Using HSE06 as implemented in the unnamed code, we computed the band gaps of 12 crystals that contain sulfur, and the table shows them side by side. These calculations start from structures that had already been relaxed with PBE. The mean atomic mass is not a calculated result. It follows directly from the chemical formula.

\begin{tabular}{lrrr}
\hline
crystal & structure & band gap (eV) & mean atomic mass (u) \\
\hline
Pb3Se2S & Immm & 0.88 & 135.27 \\
Tl3AsSe2S & Cm & 1.51 & 125.44 \\
Tl3AsSeS2 & Cm & 1.74 & 118.74 \\
PtSnSe2S2 & Imm2 & 1.29 & 89.31 \\
Sn4Te3S5 & R3m & 0.00 & 84.83 \\
Zn7HgSe2S6 & Cm & 2.27 & 63.03 \\
Mg2ZnCd4S7 & R-3m & 1.47 & 56.29 \\
Na2Ta2S3O3 & R3 & 1.95 & 55.21 \\
ZnS & P6\_3mc & 3.27 & 48.72 \\
Al2CdS4 & spinel & 3.53 & 42.09 \\
FeS2 & Pa-3 & 1.90 & 39.99 \\
Mg3SeS2 & P3m1 & 3.60 & 36.00 \\
\hline
\end{tabular}

No other crystal in the table reaches the band gap of Mg3SeS2, 3.60 eV, and none falls below that of Sn4Te3S5, 0.00 eV. Where the band gap is larger, the mean atomic mass is usually lower. The rule does not hold for every pair. Tl3AsSe2S has a larger band gap than Sn4Te3S5 (1.51 eV against 0.00 eV), yet a higher mean atomic mass (125.44 u against 84.83 u).